The table lists the maximum zone-centre phonon frequency without LO shift and Debye temperature of 17 crystals of space group P6_3/mmc, calculated with PBEsol in VASP.

| crystal | max. phonon at Γ, no LO shift (cm⁻¹) | elastic Debye temperature (K) |
|---|---|---|
| LiAuSn | 310.66 | 170 |
| BaLiAs | 345.42 | 278 |
| LiTaSe2 | 400.53 | 322 |
| Zr2RuC | 534.67 | 429 |
| LiO | 828.83 | 783 |
| NbMnC2 | 655.61 | 746 |
| LaZnPd2 | 192.65 | 237 |
| Li3P | 492.38 | 660 |
| SrAlSn | 288.60 | 285 |
| V2InN | 629.71 | 496 |
| Nb2BAs | 623.05 | 558 |
| GaAuO2 | 694.06 | 348 |
| NaLiS | 441.81 | 437 |
| BaLiBi | 318.91 | 201 |
| KO | 807.71 | 319 |
| Cs3AgO | 314.78 | 92 |
| BaLiSb | 333.94 | 240 |

A higher maximum zone-centre phonon frequency without LO shift mostly goes with a higher Debye temperature. The trend does not hold for KO and Li3P. Although the maximum zone-centre phonon frequency without LO shift of KO is higher (807.71 cm⁻¹ versus 492.38 cm⁻¹), its Debye temperature, 319 K, is lower than that of Li3P, 660 K. A further exception is GaAuO2: its maximum zone-centre phonon frequency without LO shift is higher than that of Nb2BAs (694.06 cm⁻¹ against 623.05 cm⁻¹), yet its Debye temperature is lower (348 K against 558 K). The Debye temperature drops steadily as one element descends its group: BaLiAs 278 K, BaLiSb 240 K, BaLiBi 201 K.